### Crystals that contain gallium: effective electron mass and effective hole mass

For 12 crystals that contain gallium, we calculated the effective electron mass and effective hole mass with PBEsol as implemented in VASP 6.6.1.

```
crystal        structure  electron mass (mₑ)  hole mass (mₑ)
AlGa2In2As3P2         Cm               0.052             0.1
Ga5As3P2            Imm2               0.059             0.1
Ga2In2AsP3            Pm               0.062             0.1
Al2GaSb2P           Imm2               0.180             0.2
AlGa2As2P             Pm               0.077             0.2
Ga3InP4               Cm               0.113             0.2
ScGaAsP              R3m               0.543             0.3
Al3Ga2AsP4           R3m               0.334             0.3
AlGaSe3               Cc               0.165             0.4
AlGa2B3N6           P31m               0.566             0.8
ScAl2GaO6          I-42m               0.674             1.4
Ga2CdO4           spinel               0.194             1.5
```

ScAl2GaO6 shows the largest effective electron mass, 0.674 mₑ. At the other end, AlGa2In2As3P2 has the smallest effective electron mass, 0.052 mₑ. In most cases, the crystals with the larger effective electron mass also have the larger effective hole mass. ScGaAsP and Ga2CdO4 run against this tendency. ScGaAsP has the larger effective electron mass of the two (0.543 mₑ against 0.194 mₑ), yet its effective hole mass is smaller (0.3 mₑ against 1.5 mₑ). Separating the 3 crystals that contain indium from the rest gives mean effective electron mass values of 0.076 mₑ and 0.310 mₑ, respectively.